# Computed values of distance to the site's neighbours and change in volume per atom for point defects in crystals that contain carbon

Listed below are the calculated distance to the site's neighbours and change in volume per atom of 7 point defects in crystals that contain carbon. All values come from LDA calculations carried out in ABINIT 10.8.3.

```
crystal  crystal structure                                            defect  mean distance to neighbours (Å)  change in volume (%)
SiC2                  P3m1                                            25% Ga                           2.0913                 21.86
SiC                 P6_3mc                                            25% As                           2.3199                 17.99
SnC                 P6_3mc                                             25% N                           2.1665                  0.94
HfC              rock salt                                           12.5% F                           2.3714                  0.42
TaC              rock salt                                          12.5% Al                           2.1539                 -1.48
Si3C                 P-4m2  16.7% P, +1.2% biaxial strain in the (001) plane                           2.2487                 -2.66
SiPbC2                P3m1                                            25% Ga                           2.0218                 -5.41
```

Among these crystals, the change in volume per atom of SiC2 with 25% Ga is the largest, at 21.86 %. That of SiPbC2 with 25% Ga is the smallest, at -5.41 %. In this set of crystals, the change in volume per atom does not follow the distance to the site's neighbours in any recognizable way.